Maximum shift of a host atom, gap between filled and empty levels and defect formation energy of sulfur interstitials in crystals that contain sulfur

What follows is a table of 11 sulfur interstitials in crystals that contain sulfur together with their maximum shift of a host atom, gap between filled and empty levels and defect formation energy, each value calculated with PBEsol in GPAW.

```
crystal    crystal structure                                                                     defect  max. shift of a host atom (Å)  gap between filled and empty levels (eV)  defect formation energy (eV)
ZrTiS4                P2_1/m                                           S interstitial, cell of 25 atoms                          0.374                                     0.416                         1.460
CdHg2S3                 P3m1                                           S interstitial, cell of 25 atoms                          0.842                                     0.359                         1.427
PbS2                  I4/mcm                                           S interstitial, cell of 25 atoms                          0.889                                     0.000                         1.405
AlGaS3                  C2/m                                           S interstitial, cell of 31 atoms                          1.004                                     0.784                         1.567
Pb2SeS                  R-3m                                           S interstitial, cell of 29 atoms                          1.006                                     0.250                         1.356
Zn4TeSe2S                 Pm                                           S interstitial, cell of 33 atoms                          1.009                                     1.060                         1.304
Li2S                  I4/mmm    S interstitial, −1% biaxial strain in the (001) plane, cell of 49 atoms                          1.031                                     2.473                         1.651
Zn3SeS2                I-4m2  S interstitial, −1.5% biaxial strain in the (001) plane, cell of 31 atoms                          1.034                                     1.723                         2.140
MnS                     R-3m                                           S interstitial, cell of 29 atoms                          1.058                                     0.293                         1.204
TiS2                   Fd-3m                                           S interstitial, cell of 25 atoms                          1.089                                     0.077                         1.144
CdZnS2                  P3m1                                           S interstitial, cell of 33 atoms                          1.132                                     0.988                         1.505
```

The largest gap between filled and empty levels in this set belongs to the S interstitial in Li2S (2.473 eV), and the smallest gap between filled and empty levels belongs to the S interstitial in PbS2 (0.000 eV). The two properties tend to move together: where the defect formation energy is higher, the gap between filled and empty levels is usually larger too. A counterexample appears with the S interstitial in ZrTiS4 and the S interstitial in Zn4TeSe2S: with 1.460 eV against 1.304 eV, the S interstitial in ZrTiS4 has the higher defect formation energy, and still its gap between filled and empty levels is smaller, at 0.416 eV compared with 1.060 eV. The comparison of the S interstitial in PbS2 with the S interstitial in MnS gives another exception. Although the defect formation energy of the S interstitial in PbS2 is higher at 1.405 eV, against 1.204 eV for the S interstitial in MnS, its gap between filled and empty levels of 0.000 eV is smaller than the 0.293 eV found for the S interstitial in MnS. For the 3 entries that contain zinc, the gap between filled and empty levels averages 1.257 eV, compared with 0.582 eV for all other entries. Each defect is neutral, and its energy is for atoms exchanged with the pure elements.